Crystals that contain aluminium, calculated band gaps

Below are the band gaps of 10 crystals that contain aluminium. The values come from PBEsol calculations done in Quantum ESPRESSO, not from measurement. The mean atomic mass is not a result of the calculations. It follows directly from the formula.

```json
[
  {"crystal": "La2ScAlO6", "structure": "P4/mmm", "band gap (eV)": 2.87, "mean atomic mass (u)": 45},
  {"crystal": "ScAl4GaN6", "structure": "P3m1", "band gap (eV)": 2.69, "mean atomic mass (u)": 26},
  {"crystal": "Al2Ga3P5", "structure": "R3m", "band gap (eV)": 1.38, "mean atomic mass (u)": 42},
  {"crystal": "Al2Ga6As7P", "structure": "P3m1", "band gap (eV)": 0.62, "mean atomic mass (u)": 64},
  {"crystal": "Al2Ga3Sb5", "structure": "Imm2", "band gap (eV)": 0.49, "mean atomic mass (u)": 87},
  {"crystal": "Al2InSb2As", "structure": "I-4m2", "band gap (eV)": 0.35, "mean atomic mass (u)": 81},
  {"crystal": "Al3GaAs2N2", "structure": "R3m", "band gap (eV)": 0.00, "mean atomic mass (u)": 41},
  {"crystal": "LiAl2Pt", "structure": "Heusler", "band gap (eV)": 0.00, "mean atomic mass (u)": 64},
  {"crystal": "AlPt", "structure": "Pnma", "band gap (eV)": 0.00, "mean atomic mass (u)": 111},
  {"crystal": "AlGaSiO", "structure": "P3m1", "band gap (eV)": 0.00, "mean atomic mass (u)": 35}
]
```

For these crystals, knowing the mean atomic mass tells you little about the band gap.